The following data cover 20 crystals that contain antimony. Their degree of spin polarisation near the Fermi level, maximum atomic spin moment and density of states near the Fermi level were calculated with PBE, using VASP. The mean atomic mass is not a calculated result but follows from the formula.

| crystal | structure | degree of spin polarisation (%) | max. spin moment of an atom (μB) | mean atomic mass (u) | DOS within 0.2 eV of the Fermi level (states/eV per atom) |
|---|---|---|---|---|---|
| Mn2Sb | P-62m | 69.13 | 3.085 | 77.21 | 0.99 |
| Hf2Ta3MnSb2 | Pm | 15.23 | 2.012 | 149.79 | 0.72 |
| Mn2Cu2SbAs | P4mm | 26.24 | 2.209 | 72.27 | 0.63 |
| VMnSb2 | P-3m1 | 36.48 | 3.069 | 87.35 | 0.87 |
| VWSb2 | P-6m2 | 7.26 | 0.429 | 119.58 | 0.76 |
| NbMnSb2 | P-3m1 | 31.32 | 3.275 | 97.84 | 0.62 |
| Mn3Pt3SbP2 | P-6 | 5.76 | 3.628 | 103.75 | 0.48 |
| Co6PbSb | P4/mmm | 79.36 | 1.121 | 85.32 | 1.64 |
| Hf2Ta3CrSb2 | Pm | 31.47 | 1.569 | 149.42 | 0.83 |
| ErSb | rock salt | 88.36 | 2.557 | 144.51 | 3.74 |
| Ni3Sb | R-3m | 55.93 | 0.545 | 74.46 | 1.43 |
| FeSbAsS | P4/nmm | 38.56 | 1.988 | 71.15 | 0.63 |
| FeAgSnSb | Pmn2_1 | 39.65 | 2.230 | 101.05 | 0.81 |
| CrSb2 | I4/mcm | 34.57 | 2.230 | 98.51 | 0.55 |
| MnCrAlSb | P2_1 | 3.57 | 2.112 | 63.92 | 0.73 |
| CrAlCoSb | P2_1 | 46.51 | 2.244 | 64.92 | 0.67 |
| FeRh2Sb | I4/mmm | 50.29 | 2.901 | 95.86 | 0.73 |
| Fe3Sb | Cu3Au type | 43.04 | 2.533 | 72.32 | 0.87 |
| TmSb | rock salt | 84.86 | 1.446 | 145.34 | 3.70 |
| MnCoSb2As2 | Pm | 35.48 | 2.290 | 84.54 | 0.44 |

Of the crystals listed, ErSb has the highest degree of spin polarisation near the Fermi level (88.36 %) and MnCrAlSb the lowest degree of spin polarisation near the Fermi level (3.57 %). There is a general tendency for a higher degree of spin polarisation near the Fermi level to be accompanied by a higher density of states near the Fermi level.

MnCoSb2As2 is an exception: its degree of spin polarisation near the Fermi level is higher than that of MnCrAlSb (35.48 % against 3.57 %), yet its density of states near the Fermi level is lower (0.44 states/eV per atom against 0.73 states/eV per atom). The 8 crystals that contain manganese have a mean degree of spin polarisation near the Fermi level of 27.90 %, against 49.99 % for the rest.